Table of Young's modulus and volume per atom for crystals of space group C2 that contain phosphorus

Calculated Young's modulus and volume per atom of 9 crystals of space group C2 that contain phosphorus. Method PET-OMAD-S, program UPET.

| crystal | Young's modulus (GPa) | volume per atom (Å³) |
|---|---|---|
| Ta3Nb3PN5 | 427.60 | 11.537 |
| Ta3NbP4 | 267.60 | 15.478 |
| TaNbP2 | 255.66 | 15.509 |
| Nb4AsP3 | 227.77 | 15.986 |
| Al2Ga4As3P2N | 112.58 | 19.389 |
| Zn2Si2As3P | 113.20 | 20.667 |
| Al4GaInAs2P4 | 96.93 | 21.942 |
| Ga6SbAs2P3 | 99.40 | 22.202 |
| Cd2Sn2AsP3 | 74.96 | 25.738 |

On the whole, the higher the Young's modulus, the smaller the volume per atom. Against the trend, Zn2Si2As3P has a higher Young's modulus than Al2Ga4As3P2N, 113.20 GPa against 112.58 GPa, while its volume per atom of 20.667 Å³ is larger than the 19.389 Å³ of Al2Ga4As3P2N. Averaged over the 3 crystals that contain tantalum, Young's modulus is 316.95 GPa. The remaining crystals average 120.81 GPa. Ta3Nb3PN5 has the highest Young's modulus (427.60 GPa), and Cd2Sn2AsP3 has the lowest Young's modulus (74.96 GPa).

Whether each of these crystals can be made is not shown by such calculations, and some are known only on paper.